This entry collects band gap and volume per atom of 10 crystals that contain zinc, each obtained with PBEsol in Quantum ESPRESSO 7.5.

```
crystal       structure  band gap (eV)  volume per atom (Å³)
Zr3Zn              Pmm2            0.0                 20.15
Zn3SiGe2C3S3       P31m            1.4                 14.51
ZnCdTe2          P4/mmm            0.0                 25.03
ZnGeAsP             P-4            0.8                 20.98
ZnO           CsCl type            0.0                  9.25
Zn2TeS           P4/mmm            0.0                 19.54
LaTaZn2N4         I-4m2            0.0                 12.90
BaZnCO3F2        P6_3/m            5.0                 12.38
K2ZnCl2F2        I4/mmm            3.9                 22.49
ZnHgAsBr            R3m            0.0                 26.80
```

In this set, volumes per atom and band gaps vary without any clear connection. The volumes per atom span 9.25 Å³ (ZnO) to 26.80 Å³ (ZnHgAsBr).